**Formation energy and density across crystals of space group Pm**

We now look at 19 crystals of space group Pm. Their formation energy and density, as given below, come from PBEsol calculations carried out in GPAW.

| crystal | formation energy (eV/atom) | density (g/cm³) |
|---|---|---|
| HfTi2GeO8 | −2.753 | 3.9 |
| SiSn | 0.153 | 4.6 |
| HfTi2NbSi8 | −0.616 | 5.6 |
| SiGe5SnC5 | 0.666 | 5.7 |
| Ba3CdF8 | −3.387 | 5.7 |
| Al4CoNi3 | −0.531 | 6.0 |
| HfV3Si4 | −0.518 | 6.6 |
| GeSnPb2Se2S2 | −0.443 | 6.8 |
| Co2Ni2Si3Ge | −0.543 | 6.8 |
| Pb2SeSO6 | −1.199 | 6.9 |
| HgZnTe2 | −0.084 | 7.0 |
| Bi3As5Te6 | −0.030 | 7.4 |
| HfNb3Si4 | −0.691 | 7.6 |
| TiPd2PtSi4 | −0.582 | 7.9 |
| Zn3Ag3GeSn | 0.070 | 8.6 |
| Ni2PtIrSi4 | −0.658 | 9.7 |
| Ta2NbPC2 | −0.250 | 10.4 |
| CuAg2AuPd2Sn2 | −0.208 | 11.4 |
| CaHfAg7Hg3 | −0.085 | 11.5 |

For the density, the two extremes are CaHfAg7Hg3, at 11.5 g/cm³, and HfTi2GeO8, at 3.9 g/cm³. For this set of crystals, the density and the formation energy vary without any clear link between them. For the 3 crystals that contain silver, the mean density comes to 10.5 g/cm³. The remaining crystals average 6.8 g/cm³.